### The effective electron mass and band gap of crystals of four elements

I ran r2SCAN calculations in GPAW 26.7.0 for 8 crystals of four elements, and the table below gives the effective electron mass and band gap that came out of them. Unlike the other columns, the mean atomic mass was not calculated but simply taken from the formula.

| crystal | electron mass (mₑ) | band gap (eV) | mean atomic mass (u) |
|---|---|---|---|
| RbScCdN2 (P-4m2) | 0.275 | 0.636 | 54.2 |
| KTlPb2I6 (C2/m) | 0.423 | 2.604 | 141.9 |
| NaSn2BiO6 (P4mm) | 0.299 | 2.080 | 56.5 |
| ZrTiPb2O6 (Amm2) | 0.966 | 3.115 | 64.9 |
| MgSc2HfO6 (Imm2) | 0.982 | 3.602 | 38.9 |
| TiGeSn2O8 (Cmm2) | 1.062 | 2.361 | 40.5 |
| BeCd5Se3S3 (P3m1) | 0.149 | 1.210 | 75.3 |
| Y2TaNbO8 (C2) | 3.249 | 4.142 | 48.3 |

The largest effective electron mass belongs to Y2TaNbO8 and the smallest effective electron mass belongs to BeCd5Se3S3, with values of 3.249 mₑ and 0.149 mₑ. The band gap and the effective electron mass broadly go together here, so that a larger band gap usually comes with a larger effective electron mass. Not every pair fits, though. ZrTiPb2O6 has a band gap of 3.115 eV and TiGeSn2O8 one of 2.361 eV, so ZrTiPb2O6 is the one with the larger band gap, and still its effective electron mass of 0.966 mₑ is smaller than the 1.062 mₑ of TiGeSn2O8. The mean effective electron mass is 1.312 mₑ for the 5 crystals that contain oxygen and 0.282 mₑ for all the others.